### Calculated values of volume per atom and density across crystals of space group Cm

The data set covers 15 crystals of space group Cm. For each of them the volume per atom and density were calculated in MACE with MACE-MPA-0, and the results are listed in the table.

```
crystal         volume per atom (Å³)  density (g/cm³)
Zn3AlGa2In3O12                 12.01            5.919
Sn7C                           30.26            5.783
FeCo5                          11.10            8.741
MgCd2HgS4                      25.71            4.666
Ta3V3AsP5                      14.77            8.672
Al2Ga4As3P3                    22.30            4.037
Co5Pt3Si8                      13.05            8.783
Si5Ge2Sn3                      24.80            4.298
Al3Ga3AsN5                     12.80            4.704
Al3Ga2P5                       20.80            2.996
CdSnO2                         19.08            5.724
ZnGeSn2O4                      17.00            5.365
AlGaIn2N4                      13.42            5.915
Si7Ge2C                        18.66            3.149
Ta2NbN3                        10.91           12.607
```

As a rule, though not without exceptions, the crystals whose density is higher are those whose volume per atom is smaller. Set against Si7Ge2C, Sn7C breaks the pattern: with 5.783 g/cm³ its density is higher than the 3.149 g/cm³ of Si7Ge2C, but with 30.26 Å³ its volume per atom is larger than the 18.66 Å³ of Si7Ge2C.

Although the atoms of Sn7C take up more room than those of Si7Ge2C, Sn7C has the higher density. Density is the mean atomic mass divided by the volume per atom, and the mean atomic mass of Sn7C, 105.4 u, is larger than the 35.4 u of Si7Ge2C, which is enough to explain the result. The same kind of departure appears when MgCd2HgS4 is compared with Al3Ga2P5. The density of MgCd2HgS4 is higher, at 4.666 g/cm³ versus 2.996 g/cm³, while its volume per atom is larger, at 25.71 Å³ versus 20.80 Å³. Density is the mean atomic mass divided by the volume per atom, so MgCd2HgS4 can be denser than Al3Ga2P5 while having the larger volume per atom, provided its atoms are heavy enough. This is the case here, with a mean atomic mass of 72.2 u for MgCd2HgS4 against 37.5 u for Al3Ga2P5.